Calculated volume per atom and density of elemental crystals

This table gives calculated volume per atom and density for 9 elemental crystals. The method is revPBE+D3(BJ), and the program is VASP 6.6.1.

<table>
<tr><th>crystal</th><th>structure</th><th>volume per atom (Å³)</th><th>density (g/cm³)</th></tr>
<tr><td>As</td><td>R-3m</td><td>20.14</td><td>6.2</td></tr>
<tr><td>Si</td><td>I4_1/amd</td><td>14.29</td><td>3.3</td></tr>
<tr><td>Hf</td><td>hcp</td><td>21.64</td><td>13.7</td></tr>
<tr><td>Re</td><td>hcp</td><td>14.53</td><td>21.3</td></tr>
<tr><td>Ta</td><td>bcc</td><td>17.54</td><td>17.1</td></tr>
<tr><td>Bi</td><td>bcc</td><td>29.58</td><td>11.7</td></tr>
<tr><td>Ag</td><td>fcc</td><td>16.46</td><td>10.9</td></tr>
<tr><td>Ga</td><td>C2/c</td><td>17.88</td><td>6.5</td></tr>
<tr><td>Sn</td><td>bcc</td><td>25.71</td><td>7.7</td></tr>
</table>

For these crystals, the density and the volume per atom appear unrelated. To get the density, divide the mean atomic mass (in u) by the volume per atom (in Å³) and multiply by 1.6605. The result is in g/cm³. The largest volume per atom belongs to Bi (29.58 Å³), the smallest volume per atom to Si (14.29 Å³).